**Crystals of three elements and their calculated mean nearest-neighbour distance and density**

We take 14 crystals of three elements and compare their mean nearest-neighbour distance and density, calculated with PBEsol using VASP 6.6.1. No calculation is needed for the mean atomic mass, since the formula fixes it.

| crystal | structure | mean atomic mass (u) | mean nearest-neighbour distance (Å) | density (g/cm³) |
|---|---|---|---|---|
| Cu3PSe4 | Pmn2_1 | 67 | 2.3124 | 5.575 |
| ZrPtGe | P4/nmm | 120 | 2.7087 | 9.670 |
| Sn4Se3S | P4/mmm | 93 | 2.9204 | 6.036 |
| Fe3Co3Ni2 | Pmmm | 58 | 2.4500 | 8.954 |
| Nb8C3N5 | Amm2 | 53 | 2.2191 | 8.120 |
| KHgAs | P6_3/mmc | 105 | 2.9474 | 5.902 |
| LiGaSi | half-Heusler | 35 | 2.5291 | 3.545 |
| RbLiI2 | P4/mmm | 87 | 3.4083 | 3.618 |
| CoNi2Cu2 | I4/mmm | 61 | 2.4399 | 9.362 |
| LiMnO2 | Fddd | 23 | 1.9379 | 4.328 |
| CoNiP | P-62m | 50 | 2.1995 | 7.885 |
| Zn2SiO4 | Pbam | 32 | 1.8549 | 5.772 |
| CuSnSb | Pmn2_1 | 101 | 2.5709 | 7.578 |
| AlGa2Co3 | I4/mmm | 57 | 2.4512 | 8.354 |

The mean nearest-neighbour distance spans from Zn2SiO4, at 1.8549 Å, to RbLiI2, at 3.4083 Å. Sort by mean atomic mass and the mean nearest-neighbour distance mostly climbs along, though a few crystals step out of line. Compare Cu3PSe4 and LiGaSi. The mean atomic mass of Cu3PSe4 is higher (67 u against 35 u), but its mean nearest-neighbour distance is smaller (2.3124 Å against 2.5291 Å). ZrPtGe and RbLiI2 break the trend too: ZrPtGe has the higher mean atomic mass, 120 u against 87 u, yet its mean nearest-neighbour distance is smaller, 2.7087 Å against 3.4083 Å.